# Crystals of three elements: density of states near the Fermi level and c-axis product of resistivity and mean free path

Using r2SCAN in the unnamed code, we calculated the density of states near the Fermi level and c-axis product of resistivity and mean free path of 7 crystals of three elements, and the results are listed below. The geometries come from an earlier relaxation with PBEsol. The column for mean atomic mass is taken from the formula of each crystal, not from the calculations.

| crystal | structure | mean atomic mass (u) | DOS within 0.2 eV of the Fermi level (states/eV per atom) | c-axis product of resistivity and mean free path (×10⁻¹⁶ Ω m²) |
|---|---|---|---|---|
| CaCu2Sb2 | P-3m1 | 82.14 | 0.3 | 20.2 |
| Al2CuIr | P4/mmm | 77.43 | 0.3 | 14.2 |
| CuAg2Ru | P3m1 | 95.09 | 0.7 | 12.5 |
| AlCuAg2 | P3m1 | 76.57 | 0.3 | 12.7 |
| WMoN | I-4m2 | 97.93 | 0.6 | 10.8 |
| RuWN | P4/nmm | 99.64 | 0.7 | 18.0 |
| ZrWN | P4/nmm | 96.36 | 0.8 | 16.0 |

At the top end of the c-axis product of resistivity and mean free path range sits CaCu2Sb2 with 20.2 ×10⁻¹⁶ Ω m², and at the bottom end sits WMoN with 10.8 ×10⁻¹⁶ Ω m². Knowing the density of states near the Fermi level of a crystal in this set tells you little about its c-axis product of resistivity and mean free path.